### Mean nearest-neighbour distance and formation energy calculated for crystals that contain titanium

The following table gives mean nearest-neighbour distance and formation energy for 13 crystals that contain titanium. The values were obtained with PBEsol, as implemented in Quantum ESPRESSO.

```
crystal       structure  mean nearest-neighbour distance (Å)  formation energy (eV/atom)
RbLaTiO4           I4mm                                2.171                     -2.9447
Li2TiMoO4         P-6m2                                2.038                     -2.2854
TiHgO3             R-3c                                2.026                     -1.9557
Zr2HfTiNbN5        Imm2                                2.190                     -1.7953
Hf3Ti3CN5          P2/m                                2.159                     -1.7755
Ti4NbRuC3N3          Pm                                2.091                     -1.0168
TiTa2B6            R-3m                                1.970                     -0.8849
TiTa3C4           Pm-3m                                2.204                     -0.7899
MgTiGaIr          F-43m                                2.674                     -0.5681
ZrTi2VSi2Ge2       Pmm2                                2.561                     -0.4883
Ti2CoCu          P4/mmm                                2.581                     -0.2185
Ti2Al3             R-3m                                2.816                     -0.1725
MgTi             P4/mmm                                2.884                      0.2334
```

- The largest mean nearest-neighbour distance belongs to MgTi (2.884 Å). The smallest belongs to TiTa2B6 (1.970 Å).
- In general, the formation energy is higher where the mean nearest-neighbour distance is larger.
- RbLaTiO4 does not follow this tendency: its mean nearest-neighbour distance is larger than that of TiTa2B6 (2.171 Å compared with 1.970 Å), yet its formation energy is lower (-2.9447 eV/atom compared with -0.8849 eV/atom).
- A similar mean nearest-neighbour distance does not imply a similar formation energy: RbLaTiO4 and TiTa3C4 have 2.171 Å and 2.204 Å in the first, but -2.9447 eV/atom and -0.7899 eV/atom in the second.